Calculated Debye temperature, longitudinal speed of sound, shear modulus and elastic constant C13 of crystals that contain tin

This table reports calculated Debye temperature, longitudinal speed of sound, shear modulus and elastic constant C13 for 8 crystals that contain tin. All values come from SevenNet-l3i5 calculations performed in SevenNet 0.13.0.

| crystal | structure | elastic Debye temperature (K) | longitudinal speed of sound (km/s) | shear modulus (GPa) | C13 (GPa) |
|---|---|---|---|---|---|
| Sn2SeS3 | R-3m | 224 | 3.54 | 17.8 | 18.7 |
| Ge3Sn | P-4m2 | 211 | 3.90 | 18.7 | 43.9 |
| Si2GeSn3 | P3m1 | 234 | 4.03 | 21.7 | 31.9 |
| CdSnN2 | P3m1 | 305 | 4.89 | 35.1 | 76.7 |
| Si3Ge2Sn | P3m1 | 329 | 5.21 | 32.9 | 40.4 |
| Sc2CdSnO6 | P-6m2 | 335 | 5.68 | 28.7 | 93.3 |
| Mg2GeSnO6 | R3 | 630 | 7.48 | 91.4 | 99.2 |
| Si5GeSnC5 | P3m1 | 600 | 7.88 | 75.5 | 109.1 |

On the whole, a higher longitudinal speed of sound is accompanied by a higher shear modulus. One departure from the trend concerns Sc2CdSnO6 and CdSnN2. With 5.68 km/s against 4.89 km/s, Sc2CdSnO6 has the higher longitudinal speed of sound, but its shear modulus (28.7 GPa) is lower than that of CdSnN2 (35.1 GPa). Of all entries, Mg2GeSnO6 has the highest shear modulus and Sn2SeS3 the lowest shear modulus, at 91.4 GPa and 17.8 GPa respectively.